The table lists the maximum shift of a host atom, defect formation energy and maximum gap near the Fermi level of 11 point defects in crystals that contain hafnium, calculated with r2SCAN+D3(BJ) in the unnamed plane-wave code.

<table>
<tr><th>crystal</th><th>crystal structure</th><th>defect</th><th>max. shift of a host atom (Å)</th><th>defect formation energy (eV)</th><th>max. gap near the Fermi level (eV)</th></tr>
<tr><td>HfSn2SeS5</td><td>P3m1</td><td>Hf-on-Sn antisite (next to 6 S), cell of 36 atoms</td><td>0.013</td><td>−3.3</td><td>0.583</td></tr>
<tr><td>ZrHf2Se6</td><td>C2/m</td><td>Zr-on-Hf antisite, cell of 27 atoms</td><td>0.020</td><td>−0.1</td><td>0.695</td></tr>
<tr><td>Hf2SnSe3S3</td><td>P3m1</td><td>Se-on-S antisite (site 1 of 3), cell of 63 atoms</td><td>0.032</td><td>0.5</td><td>0.526</td></tr>
<tr><td>Zr2Hf3Se7S3</td><td>P3m1</td><td>Se-on-S antisite (site 3 of 3), cell of 45 atoms</td><td>0.051</td><td>0.5</td><td>0.556</td></tr>
<tr><td>ZrHf2N4</td><td>Cmcm</td><td>N vacancy (next to 3 Hf and 2 Zr), cell of 41 atoms</td><td>0.107</td><td>3.3</td><td>0.261</td></tr>
<tr><td>Hf3Se5S</td><td>Cm</td><td>Se vacancy (site 2 of 5), cell of 26 atoms</td><td>0.311</td><td>4.1</td><td>1.270</td></tr>
<tr><td>Hf4TiSe10</td><td>P-3m1</td><td>Se vacancy (site 4 of 5), cell of 59 atoms</td><td>0.333</td><td>2.7</td><td>0.319</td></tr>
<tr><td>Hf5Se9S</td><td>P3m1</td><td>Se vacancy (site 3 of 9), cell of 44 atoms</td><td>0.347</td><td>4.1</td><td>0.516</td></tr>
<tr><td>ZrHf3S8</td><td>C2/m</td><td>Hf vacancy (site 2 of 2), cell of 23 atoms</td><td>0.843</td><td>7.6</td><td>1.352</td></tr>
<tr><td>Hf2PtS6</td><td>P-3m1</td><td>Pt vacancy, cell of 35 atoms</td><td>0.872</td><td>4.2</td><td>0.533</td></tr>
<tr><td>Hf2SeS3</td><td>P3m1</td><td>S interstitial, cell of 25 atoms</td><td>1.038</td><td>1.3</td><td>1.024</td></tr>
</table>

The Hf vacancy in ZrHf3S8 has the largest maximum gap near the Fermi level in the table, 1.352 eV, and the N vacancy in ZrHf2N4 the smallest, 0.261 eV. The data give no clear link between the maximum shift of a host atom and the maximum gap near the Fermi level. Averaged over the 8 crystals that contain sulfur, the maximum gap near the Fermi level is 0.795 eV. Over the remaining crystals it is 0.425 eV. Conventions: neutral defects, atoms exchanged with the pure elements.